In this section I turn to 8 point defects in crystals that contain aluminium. Their distance to the site's neighbours and change in volume per atom, as listed below, come from calculations with GFN1-xTB that I carried out in tblite.

| crystal | crystal structure | defect | mean distance to neighbours (Å) | change in volume (%) |
|---|---|---|---|---|
| AlInAsP | R3m | Ge-doped, cell of 28 atoms | 2.525 | −0.13 |
| Ga3AlAs4 | P-4m2 | Ge-doped, +1% biaxial strain in the (001) plane, cell of 32 atoms | 2.608 | 0.34 |
| AlGa2As2P | Pm | Be-doped, cell of 24 atoms | 2.333 | −2.57 |
| AlGa2As3 | P3m1 | Hg-doped, cell of 36 atoms | 2.699 | 1.69 |
| Al3In2As3P2 | R3m | Te-doped, cell of 30 atoms | 2.615 | 2.20 |
| AlP | wurtzite | 12.5% Te | 2.673 | 5.88 |
| Al2GaAs3 | P3m1 | Sb-doped, cell of 24 atoms | 2.620 | 1.40 |
| Al4SbP3 | Cm | Ga-doped, cell of 32 atoms | 2.500 | 0.39 |

There is a tendency, though not a strict one, for the change in volume per atom to increase with the distance to the site's neighbours. I note an exception in Ge-doped AlInAsP and Ga-doped Al4SbP3. Although Ge-doped AlInAsP has a larger distance to the site's neighbours (2.525 Å) than Ga-doped Al4SbP3 (2.500 Å), its change in volume per atom of −0.13 % is smaller than the 0.39 % found for Ga-doped Al4SbP3. The distance to the site's neighbours ranges from 2.333 Å for Be-doped AlGa2As2P to 2.699 Å for Hg-doped AlGa2As3.